Band gaps of crystals that contain oxygen

Below are band gaps of 15 crystals that contain oxygen. We calculated them with GPAW at the HSE06@PBE level. Before these calculations, all structures had been relaxed with PBE. The mean atomic mass follows directly from each formula.

```
crystal          structure  mean atomic mass (u)  band gap (eV)
Bi6Sb2AsPCl2O8          P1                 90.11            1.5
Na2SrSnO4            P-6m2                 39.54            1.7
LiAgGeO3              Pmm2                 39.24            1.9
Rb2TaNbO6            Fm-3m                 54.08            3.5
KLiTa2Al2Bi2O12       I4mm                 53.59            3.8
Li2MoSnO6               R3                 32.45            3.8
PbSeO3              P2_1/m                 66.83            3.9
TaBiO4            I4_1/amd                 75.65            4.0
Ta3O7F                Cmmm                 61.26            4.1
Al6Cd4SO12           I-43m                 36.33            4.2
CdAl2O4             spinel                 32.91            4.2
KLaHf2O6             Fm-3m                 63.10            4.9
Li6WO6                 R-3                 24.73            5.1
BaSrZr2O6            I-42m                 50.34            5.3
Ba2LaTaO6              R-3                 69.05            5.4
```

Ba2LaTaO6 has the largest band gap here (5.4 eV). Bi6Sb2AsPCl2O8 has the smallest (1.5 eV). In these crystals, mean atomic mass and band gap do not appear to be related in any clear way. Calculations like these do not show which crystals can be made. A few of the crystals listed exist only on paper.